**Volume per atom and maximum atomic spin moment for a set of crystals that contain iron**

This table gives volume per atom and maximum atomic spin moment for 11 crystals that contain iron. None of these values are measured. They come from PBEsol calculations carried out in VASP. The mean atomic mass is included for reference. It is fixed by the formula, not computed.

```
crystal	structure	volume per atom (Å³)	mean atomic mass (u)	max. spin moment of an atom (μB)
MgFeO3	R-3	9.40	26	1.7
AlFe4GeO8	F-43m	10.21	32	3.7
FeCo5	P2/m	10.52	58	2.4
Fe2CoNi	I-4m2	10.81	57	2.5
Fe2P2O7	C2/m	10.88	26	3.6
FeCuSn2O6	R3	11.49	45	3.9
AlFe2	cubic Laves	11.89	46	1.6
FeNiPt	Imm2	12.41	103	2.8
Ba2Ca2Fe3HgO8	P4/mmm	14.27	53	2.7
SrZrFe4Ge4	C2/m	15.96	69	1.9
Fe2SbBr	R-3m	20.12	78	2.4
```

The mean atomic mass and the volume per atom tend to go together in this table: a higher mean atomic mass usually comes with a larger volume per atom. The trend does not hold for FeCo5 and FeCuSn2O6. The mean atomic mass is 58 u for FeCo5 and 45 u for FeCuSn2O6, while the volume per atom is 10.52 Å³ and 11.49 Å³ respectively, so the volume per atom of FeCo5 is smaller.

The same kind of deviation appears when Fe2CoNi is compared with AlFe2. The mean atomic mass is higher for Fe2CoNi than for AlFe2, at 57 u and 46 u respectively, whereas the volume per atom is smaller for Fe2CoNi than for AlFe2, at 10.81 Å³ against 11.89 Å³. The volume per atom is largest for Fe2SbBr (20.12 Å³) and smallest for MgFeO3 (9.40 Å³).